Below are calculated values of the change in volume per atom and distance to the site's neighbours for 6 point defects in crystals that contain sulfur. The method throughout was optB86b-vdW, run in VASP 6.6.1.

```
crystal    crystal structure                                                                defect  change in volume (%)  mean distance to neighbours (Å)
WS2                 P6_3/mmc  Mo-doped, +2.4% biaxial strain in the (0001) plane, cell of 24 atoms                −0.055                             2.43
Ni3S4                  Fd-3m                                                              8.33% Fe                −0.616                             2.10
TiMoS4                 P-6m2                                                                25% Nb                 0.475                             2.45
Hf2TeSe2S               P3m1  Br-doped, +1.2% biaxial strain in the (0001) plane, cell of 24 atoms                 0.898                             2.81
SnS2               CdI2 type                                            Re-doped, cell of 27 atoms                −1.808                             2.41
PtS2               CdI2 type                                                              8.33% Sb                −0.268                             2.63
```

Distance to the site's neighbours runs from 2.10 Å for Ni3S4 with 8.33% Fe up to 2.81 Å for Br-doped Hf2TeSe2S. Change in volume per atom and distance to the site's neighbours broadly go together here: a larger change in volume per atom usually comes with a larger distance to the site's neighbours. Mo-doped WS2 goes against this: its change in volume per atom is larger than that of PtS2 with 8.33% Sb (−0.055 % against −0.268 %), yet its distance to the site's neighbours is smaller (2.43 Å against 2.63 Å).